### Calculated substitution energy and distance to the site's neighbours of point defects in crystals that contain carbon

We calculated the substitution energy and distance to the site's neighbours of 12 point defects in crystals that contain carbon. The calculations used MACE-MPA-0 and were run in MACE.

| crystal | crystal structure | defect | substitution energy (eV) | mean distance to neighbours (Å) |
|---|---|---|---|---|
| Si4Ge3C | Cm | B-doped, cell of 32 atoms | −0.4 | 2.0836 |
| Ti4CN | I-4m2 | B-doped, cell of 30 atoms | 3.1 | 2.1542 |
| TiTaC2 | P4/mmm | Mn-doped, cell of 32 atoms | 2.9 | 2.1760 |
| ZrHf2CN2 | I4/mmm | Ti-doped, cell of 30 atoms | 0.1 | 2.2327 |
| Ta4NbC5 | C2/m | N-doped, cell of 30 atoms | −0.8 | 2.2776 |
| Ti3AlC2 | P6_3/mmc | Si-doped, cell of 48 atoms | 3.5 | 2.3461 |
| ZrC | rock salt | N-doped, cell of 32 atoms | −2.0 | 2.3665 |
| Hf5C2N3 | R-3m | O-doped, cell of 30 atoms | −1.6 | 2.3713 |
| Ta3NbC4 | P-6m2 | Cl-doped, cell of 32 atoms | 2.3 | 2.4577 |
| Nb2AlC | P6_3/mmc | Cd-doped, −0.75% biaxial strain in the (0001) plane, cell of 32 atoms | 1.3 | 3.0112 |
| Y2C2IBr | – | Te-doped, sheet, cell of 24 atoms | 1.6 | 3.0309 |
| Y3SnC | Pm-3m | Cd-doped, cell of 40 atoms | 1.5 | 3.4362 |

Here the substitution energy and the distance to the site's neighbours seem unrelated. Neither tracks the other in a clear way. The distance to the site's neighbours ranges from 2.0836 Å for B-doped Si4Ge3C to 3.4362 Å for Cd-doped Y3SnC. The defects are neutral. Their energies are for atoms exchanged with the pure elements.